In what follows, 6 crystals of four elements are compared by their effective electron mass and minimum direct gap, all calculated with PBEsol in FLEUR. The structures used here had been relaxed beforehand with PBE.

| crystal | structure | electron mass (mₑ) | minimum direct gap (eV) |
|---|---|---|---|
| LuYAl2O6 | P-3m1 | 0.378 | 3.74 |
| NaLiSiH6 | F-43m | 0.471 | 1.69 |
| ScAl2InN4 | P3m1 | 0.261 | 1.57 |
| YAl2InN4 | Cmmm | 0.148 | 1.26 |
| YSc2InN4 | I4/mmm | 0.315 | 0.64 |
| Sc6AlInN8 | Pmmm | 0.253 | 0.46 |

As a rule, the effective electron mass tends to be larger where the minimum direct gap is larger. Against this tendency, LuYAl2O6 has a larger minimum direct gap than NaLiSiH6 (3.74 eV against 1.69 eV) but a smaller effective electron mass (0.378 mₑ against 0.471 mₑ).